**Computed defect formation energy, maximum shift of a host atom, density of states near the Fermi level and maximum atomic spin moment in point defects in crystals that contain iron**

For 9 point defects in crystals that contain iron, we collect here the defect formation energy, maximum shift of a host atom, density of states near the Fermi level and maximum atomic spin moment as obtained from PBEsol calculations carried out in GPAW 26.7.0.

```
crystal   crystal structure                                                       defect  defect formation energy (eV)  max. shift of a host atom (Å)  DOS within 0.4 eV of the Fermi level (states/eV per atom)  max. spin moment of an atom (μB)
FeRu2Sn             Heusler                          Fe-on-Ru antisite, cell of 32 atoms                         0.100                           0.06                                                        0.7                             3.025
FeCo2Ge             Heusler                          Co-on-Ge antisite, cell of 32 atoms                         0.561                           0.09                                                        0.8                             2.710
YAl8Fe4              I4/mmm           Fe-on-Al antisite (14-fold site), cell of 26 atoms                         0.901                           0.06                                                        0.6                             2.360
AlFe3                 Fm-3m  Al-on-Fe antisite (next to 4 Al and 4 Fe), cell of 32 atoms                         0.752                           0.09                                                        0.9                             2.356
Fe7Ru                 Im-3m                          Fe-on-Ru antisite, cell of 32 atoms                        -0.663                           0.03                                                        1.0                             2.336
Hf6Ga2Fe              P-62m           Fe-on-Hf antisite (13-fold site), cell of 27 atoms                         1.376                           0.11                                                        1.0                             2.292
MnFe              CsCl type                          Fe-on-Mn antisite, cell of 32 atoms                         0.088                           0.01                                                        1.3                             2.118
Fe2B                 I4/mcm                           B-on-Fe antisite, cell of 24 atoms                         2.854                           0.16                                                        0.9                             1.780
CrFeB4                P-6m2                    B vacancy (site 1 of 2), cell of 23 atoms                         2.757                           0.04                                                        0.5                             0.528
```

In most cases, a crystal with a larger maximum shift of a host atom than another also has a higher defect formation energy. An example of an exception is provided by the Co-on-Ge antisite in FeCo2Ge and the B vacancy in CrFeB4. The maximum shift of a host atom is larger for the Co-on-Ge antisite in FeCo2Ge (0.09 Å) than for the B vacancy in CrFeB4 (0.04 Å), but the defect formation energy is lower for the Co-on-Ge antisite in FeCo2Ge, at 0.561 eV against 2.757 eV. These energies describe neutral defects and are referred to the pure elements as the source and sink of atoms.